# Crystals of space group Pm: density of states near the Fermi level and transverse speed of sound

We calculate the density of states near the Fermi level and transverse speed of sound of 8 crystals of space group Pm with PBEsol in the unnamed code, and the following table reports the results.

\begin{tabular}{lrr}
\hline
crystal & DOS within 0.2 eV of the Fermi level (states/eV per atom) & transverse speed of sound (km/s) \\
\hline
HfTi2NiSi4 & 0.57 & 3.0 \\
Zr2TiPdSi4 & 0.56 & 2.7 \\
Zr2TiNiSi4 & 0.49 & 2.6 \\
ZrHfTi2Si4 & 0.28 & 4.0 \\
Ni3PtSi4 & 0.28 & 3.3 \\
CuAg2Sn & 0.27 & 1.7 \\
SbP3 & 0.20 & 2.5 \\
Ta2WCN2 & 0.15 & 3.6 \\
\hline
\end{tabular}

ZrHfTi2Si4 shows the highest transverse speed of sound in the table (4.0 km/s), while CuAg2Sn shows the lowest (1.7 km/s). Knowing the density of states near the Fermi level of a crystal in this table tells little about its transverse speed of sound.